# Crystals of space group R-3m: minimum optical phonon frequency, elastic constant C44 and elastic constant C12

None of the values in this table are measured. The minimum optical phonon frequency, elastic constant C44 and elastic constant C12 of these 10 crystals of space group R-3m come from MACE-MPA-0 calculations carried out in MACE. Unlike the other columns, the mean atomic mass needs no calculation, since the formula alone fixes it.

| crystal | min. optical phonon at Γ (cm⁻¹) | C44 (GPa) | C12 (GPa) | mean atomic mass (u) |
|---|---|---|---|---|
| In2Fe3Mo3 | 67 | 26.23 | 129 | 86 |
| Ta6Co7 | 53 | 66.43 | 162 | 115 |
| Ga6O | 64 | 16.93 | 33 | 62 |
| BaMgSe2 | 94 | 24.99 | 41 | 80 |
| CaAg4Bi2 | 33 | 4.09 | 40 | 127 |
| Cu3Pd3Sn2 | 58 | 19.44 | 105 | 93 |
| MoSiN2 | -43 | 71.00 | 221 | 38 |
| Co3Ni2Si10 | 63 | 56.23 | 141 | 38 |
| Mg5Cd2O7 | 59 | 69.57 | 86 | 33 |
| Mg2ZnCdO4 | 85 | 58.37 | 97 | 36 |

The highest elastic constant C44 in the table belongs to MoSiN2, at 71.00 GPa, and the lowest to CaAg4Bi2, at 4.09 GPa. You will see that elastic constant C12 and elastic constant C44 tend to rise together: where the elastic constant C12 is higher, the elastic constant C44 is mostly higher as well. In2Fe3Mo3 and Mg5Cd2O7 run against this: In2Fe3Mo3 has the higher elastic constant C12 (129 GPa against 86 GPa), yet its elastic constant C44 is lower (26.23 GPa against 69.57 GPa). A word on the signs in the phonon table: by convention, imaginary frequencies are listed as negative numbers, and any such mode means that the structure is not stable in this form.